### Mean nearest-neighbour distance and band gap for films that contain arsenic

The table lists 6 films that contain arsenic. For each, it gives the mean nearest-neighbour distance and band gap. The values were calculated with optB88-vdW in CP2K.

| crystal | crystal structure | film | mean nearest-neighbour distance (Å) | band gap (eV) |
|---|---|---|---|---|
| AlGaAsN(11-20) | P3m1 | 3.6 Å | 1.9684 | 2.13 |
| Al4SbAs2P(010) | Cm | 10.2 Å | 2.4443 | 0.96 |
| ZnSnAs2(110) | I-42d | 8.3 Å | 2.5399 | 0.53 |
| AuSnAs(100) | C2 | 6.7 Å | 2.5887 | 0.00 |
| Nb2AsP(010) | Imm2 | 6.8 Å | 2.5357 | 0.00 |
| SrPd2As2(100) | I4/mmm | 4.4 Å | 2.6124 | 0.00 |

The mean nearest-neighbour distance was largest for SrPd2As2(100) (2.6124 Å) and smallest for AlGaAsN(11-20) (1.9684 Å). We saw a tendency in the table. Where the mean nearest-neighbour distance was larger, the band gap was mostly smaller. The tendency failed for ZnSnAs2(110) and Nb2AsP(010). ZnSnAs2(110) had a larger mean nearest-neighbour distance (2.5399 Å against 2.5357 Å). But its band gap of 0.53 eV was larger than the 0.00 eV of Nb2AsP(010).